Calculated effective electron mass and minimum direct gap for crystals of three elements

We calculated effective electron mass and minimum direct gap for 17 crystals of three elements with WC in SIESTA, and the results are collected in the table below. The geometries were taken as relaxed with r2SCAN, a different method from the one used for these results. The mean atomic mass in the table is not a calculated result. It follows directly from the formula.

```
crystal,electron mass (mₑ),minimum direct gap (eV),mean atomic mass (u)
Cd5Te3Se2 (Cm),0.05,0.46,110
AlIn4P5 (I-4m2),0.09,1.00,64
Zn5Te3Se2 (Cm),0.09,1.11,87
Cd6TeS5 (C2),0.10,0.84,80
Ga2HgSe4 (I-4),0.11,1.05,94
YGa3N4 (Cm),0.16,1.67,44
Mg5Te3Se2 (Cm),0.17,2.20,66
AlInO3 (R3c),0.29,2.40,38
La2Sn2O7 (Fd-3m),0.32,2.77,57
CsHgF3 (cubic perovskite),0.34,2.84,78
Al4CdO7 (C2/c),0.40,3.09,28
ScInN2 (C2/m),0.43,1.40,47
TaNb3N4 (Cm),0.47,0.60,64
KAuCl4 (P2_1/c),0.91,1.16,63
Sc5BN6 (R32),1.01,1.99,27
K3TaO8 (I-42m),1.51,3.32,36
Ca3WO6 (R-3),1.52,3.30,40
```

In most cases a larger minimum direct gap goes along with a lower mean atomic mass. CsHgF3 and ScInN2 are a case where it does not hold. CsHgF3 has 2.84 eV for minimum direct gap and ScInN2 has 1.40 eV, yet the mean atomic mass of CsHgF3 is higher, at 78 u against 47 u.

The minimum direct gap is largest for K3TaO8, at 3.32 eV, and smallest for Cd5Te3Se2, at 0.46 eV. Taking the 5 crystals that contain oxygen as one group, their mean minimum direct gap is 2.98 eV, while the rest of the table averages 1.36 eV.